**Crystals of three elements: Young's modulus, Debye temperature and longitudinal speed of sound**

Here are 17 crystals of three elements, each with its Young's modulus, Debye temperature and longitudinal speed of sound. None of these numbers is measured. They come from PBE calculations that I ran in CP2K.

| crystal | structure | Young's modulus (GPa) | elastic Debye temperature (K) | longitudinal speed of sound (km/s) |
|---|---|---|---|---|
| TiMoN2 | Imm2 | 555 | 867.2 | 9.292 |
| LuTaO4 | Cmmm | 228 | 443.2 | 5.787 |
| TiGeO3 | cubic perovskite | 218 | 613.4 | 7.820 |
| Nb6SiPb | Pm-3 | 165 | 331.8 | 5.214 |
| LaMoGe3 | P6_3/mmc | 160 | 357.9 | 5.077 |
| YPtSb | half-Heusler | 125 | 263.2 | 4.206 |
| AlBSb2 | R3m | 102 | 336.0 | 4.937 |
| Ge4Te3S | Pm-3m | 99 | 302.1 | 4.353 |
| CaCd2P2 | P-3m1 | 86 | 313.5 | 4.652 |
| Zn2SeS | P-4m2 | 77 | 302.6 | 4.745 |
| LaLuF6 | P2/m | 77 | 305.4 | 4.439 |
| Zn3Se2S | I-4m2 | 74 | 289.8 | 4.574 |
| CaWO4 | I4_1/amd | 69 | 299.8 | 4.538 |
| SiGe3Pb2 | Cm | 64 | 216.7 | 3.533 |
| CdSnAs2 | I-42d | 57 | 218.8 | 3.789 |
| In3Sb2As | I-4m2 | 52 | 200.0 | 3.555 |
| KYC4 | C2/m | 50 | 339.7 | 5.011 |

Of all the crystals in the table, TiMoN2 has the highest Debye temperature, 867.2 K. The lowest Debye temperature, 200.0 K, belongs to In3Sb2As. The longitudinal speed of sound and the Debye temperature largely move in step: the higher the one, the higher the other, as a rule. The tendency does not hold for Nb6SiPb compared with KYC4. Although the longitudinal speed of sound of Nb6SiPb is higher (5.214 km/s against 5.011 km/s), its Debye temperature, 331.8 K, is lower than the 339.7 K of KYC4. A further case is Zn3Se2S compared with Ge4Te3S. Here Zn3Se2S has the higher longitudinal speed of sound (4.574 km/s, against 4.353 km/s for Ge4Te3S), and still its Debye temperature of 289.8 K is lower than the 302.1 K I obtained for Ge4Te3S.